**Crystals of space group P31m compared by volume per atom and lattice parameter c**

We ran rev-vdW-DF2 calculations in CP2K for 10 crystals of space group P31m, and the table gives their volume per atom and lattice parameter c.

```
crystal      volume per atom (Å³)  c (Å)
ZrHfBr3Cl3                 28.633  6.090
CdHg5S6                    26.713  6.912
Hf3Se5S                    24.387  6.122
Hf3SeS5                    22.114  5.833
Y3Al2InN6                  15.204  5.505
Sc3Al2InN6                 13.197  5.221
Al2Ga3InN6                 11.978  5.252
Ta2Nb3WC3N3                10.682  5.501
Ta2WMo3C3N3                10.293  5.522
B6AsP2N3                    9.172  4.922
```

Crystals with a larger lattice parameter c mostly have a larger volume per atom as well. An exception appears with Ta2WMo3C3N3 (lattice parameter c 5.522 Å, volume per atom 10.293 Å³) and Sc3Al2InN6 (lattice parameter c 5.221 Å, volume per atom 13.197 Å³): the crystal with the larger lattice parameter c, Ta2WMo3C3N3, has the smaller volume per atom. Of all entries, ZrHfBr3Cl3 has the largest volume per atom (28.633 Å³) and B6AsP2N3 the smallest volume per atom (9.172 Å³).

Whether all of these crystals can be made is not something these calculations tell us, and some are known only on paper.